**Computed values of maximum atomic spin moments for crystals that contain nitrogen**

The table below lists the maximum atomic spin moments of 13 crystals that contain nitrogen, as calculated with optB88-vdW in VASP. All calculations start from geometries that had been relaxed with PBEsol. Mean atomic masses are fixed by the chemical formula and therefore require no calculation.

\begin{tabular}{lrr}
\hline
crystal & mean atomic mass (u) & max. spin moment of an atom (μB) \\
\hline
Zr5CrN6 (Pmmm) & 49.35 & 2.5 \\
Mn3Co3Ni2N2 (P-4m2) & 48.70 & 2.5 \\
Mn3Co3Ni2N2 (P4mm) & 48.70 & 2.5 \\
NbCrCN (R3m) & 42.73 & 2.0 \\
Mn2Fe2N (Cmmm) & 47.11 & 2.0 \\
Co2NF (R3m) & 37.72 & 1.9 \\
Fe2GeN4 (spinel) & 34.34 & 1.7 \\
VFeCo2N (Pmmm) & 47.73 & 1.6 \\
VAlN2 (P-4m2) & 26.48 & 1.5 \\
Fe2N (P-31m) & 41.90 & 1.4 \\
VCo3N (P4/mmm) & 48.35 & 0.9 \\
VNF (Cmmm) & 27.98 & 0.9 \\
Co5N8 (F-43m) & 31.29 & 0.2 \\
\hline
\end{tabular}

A mean maximum atomic spin moment of 2.3 μB is found for the 3 entries that contain manganese, against 1.5 μB for the rest of the table. A larger maximum atomic spin moment is usually accompanied by a higher mean atomic mass in this table. Not every pair follows the trend. Co2NF, whose maximum atomic spin moment is larger than that of VCo3N (1.9 μB versus 0.9 μB), has a mean atomic mass of 37.72 u, which is lower than the 48.35 u found for VCo3N.